For 9 crystals that contain niobium, the mean nearest-neighbour distance, density and formation energy given below were obtained from PBEsol calculations performed with Quantum ESPRESSO.

| crystal | mean nearest-neighbour distance (Å) | density (g/cm³) | formation energy (eV/atom) |
|---|---|---|---|
| ZrHf2TiNb2N6 (C2) | 2.1742 | 9.768 | −1.715 |
| ZrHf2NbO8 (P-4m2) | 2.0524 | 8.619 | −3.281 |
| Nb4Cr4CN3 (Amm2) | 2.0448 | 7.979 | −0.788 |
| TiNb4VN6 (Pmm2) | 2.1281 | 7.667 | −1.318 |
| Ti2NbMoN4 (P4/mmm) | 2.1127 | 7.242 | −1.356 |
| Ba2NbSnO6 (P4/mmm) | 2.2109 | 6.839 | −2.591 |
| Ti2Nb2PdSi3 (Pmmm) | 2.6062 | 6.625 | −0.550 |
| Zr2Ti3Nb (P-6m2) | 2.7734 | 6.281 | 0.110 |
| RbNbSe3 (Amm2) | 2.6247 | 5.097 | −0.804 |

- The mean nearest-neighbour distance is largest for Zr2Ti3Nb (2.7734 Å) and smallest for Nb4Cr4CN3 (2.0448 Å).
- The data indicate an inverse tendency: where the density is higher, the mean nearest-neighbour distance is mostly smaller.
- An exception is ZrHf2TiNb2N6: its density (9.768 g/cm³) is higher than that of Nb4Cr4CN3 (7.979 g/cm³), yet its mean nearest-neighbour distance (2.1742 Å) is larger than that of Nb4Cr4CN3 (2.0448 Å).